For 14 crystals that contain mercury, the elastic constant C44 and Young's modulus were calculated with Stillinger-Weber in LAMMPS 22 Jul 2025 and are given in the table.

| crystal | structure | C44 (GPa) | Young's modulus (GPa) |
|---|---|---|---|
| CdHg4Te4Se | I-4 | 20 | 43.2 |
| Zn3Hg3Te5S | P3m1 | 16 | 43.7 |
| Hg3TeSeS | P3m1 | 16 | 45.2 |
| Zn2Hg3Te4Se | R3m | 16 | 45.8 |
| HgZnTe2 | P6_3mc | 14 | 45.8 |
| Hg3Se2S | I-4m2 | 25 | 54.6 |
| Zn4HgS5 | I-4m2 | 22 | 56.9 |
| Zn4HgS5 | R3m | 21 | 65.1 |
| Zn3Hg2Se3S2 | R3m | 24 | 70.4 |
| Zn3Cd2HgSe6 | P3m1 | 22 | 71.2 |
| Cd4HgSe5 | I-4m2 | 33 | 72.3 |
| Cd4HgSe5 | I-4 | 33 | 72.4 |
| CdHg2S3 | I-4m2 | 34 | 76.8 |
| Cd4HgS5 | P3m1 | 34 | 94.0 |

Crystals with a higher Young's modulus mostly have a higher elastic constant C44 as well. HgZnTe2 and CdHg4Te4Se do not fit. The Young's modulus is higher for HgZnTe2 (45.8 GPa against 43.2 GPa), while the elastic constant C44 of HgZnTe2 is lower (14 GPa against 20 GPa).